Results for crystals that contain tellurium: minimum optical phonon frequency, mean nearest-neighbour distance and maximum zone-centre phonon frequency without LO shift

For 12 crystals that contain tellurium, the minimum optical phonon frequency, mean nearest-neighbour distance and maximum zone-centre phonon frequency without LO shift were computed at the Stillinger-Weber level in LAMMPS and are listed here.

| crystal | min. optical phonon at Γ (cm⁻¹) | mean nearest-neighbour distance (Å) | max. phonon at Γ, no LO shift (cm⁻¹) |
|---|---|---|---|
| ZnCd2HgTe4 (Pm) | 47.6 | 2.72 | 255.66 |
| Cd5Te3Se2 (I-4m2) | 43.6 | 2.71 | 240.01 |
| Hg2TeSe (R3m) | 41.2 | 2.68 | 206.38 |
| Zn4CdTe5 (R3m) | 30.4 | 2.65 | 274.86 |
| Zn3Cd2Te4Se (Imm2) | 43.8 | 2.65 | 293.61 |
| Cd5Te2Se2S (Imm2) | 46.9 | 2.64 | 361.10 |
| Cd6Te3Se2S (Pm) | 51.6 | 2.64 | 346.70 |
| Zn3HgTe3Se (R3m) | 34.4 | 2.61 | 301.49 |
| Hg3TeS2 (P3m1) | 37.2 | 2.57 | 337.71 |
| Zn3Cd2Te3Se2 (R3m) | 36.5 | 2.57 | 300.42 |
| ZnCdTeSe (R3m) | 69.0 | 2.55 | 301.34 |
| Zn3CdTeSe3 (Pmm2) | 62.3 | 2.51 | 319.07 |

On the whole, the maximum zone-centre phonon frequency without LO shift tended to be lower where the mean nearest-neighbour distance was larger. Cd5Te2Se2S and ZnCdTeSe went against the tendency. The mean nearest-neighbour distance was larger for Cd5Te2Se2S (2.64 Å) than for ZnCdTeSe (2.55 Å), while the maximum zone-centre phonon frequency without LO shift of Cd5Te2Se2S (361.10 cm⁻¹) was higher than that of ZnCdTeSe (301.34 cm⁻¹). The mean nearest-neighbour distance ranged from 2.51 Å for Zn3CdTeSe3 to 2.72 Å for ZnCd2HgTe4.